Using VASP at the PBEsol level, we have calculated the mean nearest-neighbour distance and density of 13 crystals of space group P31m, and the table below sets them side by side. We should add that the mean atomic mass does not come from the calculations, since it is fixed by the chemical formula alone. These calculations do not show whether each crystal here can be made, and a few of them exist only on paper.

| crystal | mean nearest-neighbour distance (Å) | mean atomic mass (u) | density (g/cm³) |
|---|---|---|---|
| CdHg5Se6 | 2.652 | 132.43 | 7.6 |
| In5BN6 | 1.907 | 55.75 | 6.9 |
| AlGa2In9N12 | 2.058 | 57.00 | 6.6 |
| Cs4Au6S5 | 2.620 | 124.92 | 6.4 |
| Mn3Co3SO5 | 1.987 | 37.81 | 6.0 |
| Al3Tl3SbAs2P3 | 2.469 | 88.22 | 5.7 |
| Cd6TeSe3S2 | 2.590 | 91.92 | 5.5 |
| In6SbAs2P3 | 2.589 | 87.79 | 5.3 |
| Al2Ga3InSb6 | 2.668 | 92.38 | 5.2 |
| Si6GeSn5 | 2.511 | 69.56 | 4.5 |
| Si6SnC5 | 1.833 | 28.94 | 3.8 |
| Mg3Si2GeAs6 | 2.395 | 54.27 | 3.7 |
| Mg6TeSe5 | 2.585 | 55.69 | 3.4 |

- Of the crystals in the table, Al2Ga3InSb6 has the largest mean nearest-neighbour distance, 2.668 Å, and Si6SnC5 the smallest, 1.833 Å.
- On the whole, crystals with a higher mean atomic mass also tend to have a larger mean nearest-neighbour distance, although the trend is not without exceptions.
- In5BN6 is one case that doesn't fit. Its mean atomic mass of 55.75 u is higher than the 54.27 u of Mg3Si2GeAs6. Its mean nearest-neighbour distance of 1.907 Å is smaller than the 2.395 Å of Mg3Si2GeAs6.
- Although the mean atomic mass of In5BN6, 55.75 u, is close to that of Mg6TeSe5, 55.69 u, the mean nearest-neighbour distance of the two is clearly different: 1.907 Å against 2.585 Å.